This table holds calculated band gaps for 7 crystals that contain scandium. The method was WC, run in FLEUR. The crystal structures were relaxed beforehand with r2SCAN. The mean atomic mass was worked out from the formula. The calculations did not produce it.

| crystal | band gap (eV) | mean atomic mass (u) |
|---|---|---|
| LiSc2Ga2 (P4/mbm) | 0.000 | 47 |
| ScN (rock salt) | 0.000 | 29 |
| ScP2 (P6/mmm) | 0.000 | 36 |
| Y2Sc2AlN5 (C2/m) | 0.226 | 36 |
| Sc4GaN5 (R-3m) | 0.312 | 32 |
| Sc3Al2N5 (C2/m) | 0.511 | 26 |
| YSc2Ga2N5 (R3m) | 0.781 | 39 |

The band gap and the mean atomic mass are not clearly related here.